## Crystals of space group P-43m: formation energy, mean nearest-neighbour distance and minimum direct gap

Here you will find calculated values of the formation energy, mean nearest-neighbour distance and minimum direct gap for 6 crystals of space group P-43m. The calculations were done with r2SCAN+D3(BJ) in VASP.

```
crystal    formation energy (eV/atom)  mean nearest-neighbour distance (Å)  minimum direct gap (eV)
Al4As3P                       -0.6294                                2.404                    1.669
Al4Sb3P                       -0.2914                                2.511                    1.227
Al4SbAs3                      -0.4734                                2.488                    1.069
NaSrIn3P4                     -0.4183                                2.641                    0.716
KSrIn3P4                      -0.1956                                2.757                    0.665
Ga4Sb3P                       -0.2346                                2.496                    0.543
```

In most cases, a crystal whose formation energy is higher also has a mean nearest-neighbour distance that is larger, although there are exceptions. Not every pair follows the trend. Ga4Sb3P, whose formation energy is higher than that of NaSrIn3P4 (-0.2346 eV/atom versus -0.4183 eV/atom), has a mean nearest-neighbour distance of 2.496 Å, which is smaller than the 2.641 Å found for NaSrIn3P4. The mean nearest-neighbour distance ranges from 2.404 Å for Al4As3P to 2.757 Å for KSrIn3P4.